Computed maximum atomic spin moment and formation energy for crystals of space group Cmcm that contain germanium

The maximum atomic spin moment and formation energy of the 14 crystals of space group Cmcm that contain germanium in the following table are calculated values, obtained with PBE as implemented in VASP.

```json
[
  {"crystal": "Ba2Cr2Ir4Ge3", "max. spin moment of an atom (μB)": 2.6, "formation energy (eV/atom)": -0.14},
  {"crystal": "Ca3Co2Ge3", "max. spin moment of an atom (μB)": 0.0, "formation energy (eV/atom)": -0.47},
  {"crystal": "Ba2Co4Ge5", "max. spin moment of an atom (μB)": 0.0, "formation energy (eV/atom)": -0.39},
  {"crystal": "YFe6Ge6", "max. spin moment of an atom (μB)": 2.0, "formation energy (eV/atom)": -0.28},
  {"crystal": "Mn3Ru2Ge3", "max. spin moment of an atom (μB)": 3.5, "formation energy (eV/atom)": 0.00},
  {"crystal": "ScZrCoGe4", "max. spin moment of an atom (μB)": 0.0, "formation energy (eV/atom)": -0.57},
  {"crystal": "Fe5Hg3Ge2", "max. spin moment of an atom (μB)": 2.5, "formation energy (eV/atom)": 0.15},
  {"crystal": "Ga4Ni5Ge", "max. spin moment of an atom (μB)": 0.0, "formation energy (eV/atom)": -0.37},
  {"crystal": "Hf2TiCr2Ge3", "max. spin moment of an atom (μB)": 1.4, "formation energy (eV/atom)": -0.35},
  {"crystal": "Ti3Co2SiGe2", "max. spin moment of an atom (μB)": 0.0, "formation energy (eV/atom)": -0.59},
  {"crystal": "Ta2Ga2Co5Ge3", "max. spin moment of an atom (μB)": 0.0, "formation energy (eV/atom)": -0.04},
  {"crystal": "Ca4Co4Si2Ge", "max. spin moment of an atom (μB)": 1.1, "formation energy (eV/atom)": -0.39},
  {"crystal": "V2CrGeC", "max. spin moment of an atom (μB)": 1.2, "formation energy (eV/atom)": -0.34},
  {"crystal": "La2MgCo4Ge4", "max. spin moment of an atom (μB)": 0.0, "formation energy (eV/atom)": -0.56}
]
```

There is a general tendency for the maximum atomic spin moment to be larger in crystals whose formation energy is higher. The tendency does not hold for every pair. Ta2Ga2Co5Ge3 has the higher formation energy (−0.04 eV/atom against −0.35 eV/atom for Hf2TiCr2Ge3), yet its maximum atomic spin moment of 0.0 μB is smaller than that of Hf2TiCr2Ge3, at 1.4 μB. Some of the crystals considered here exist only on paper, and calculations of this kind cannot tell whether all of them can be made.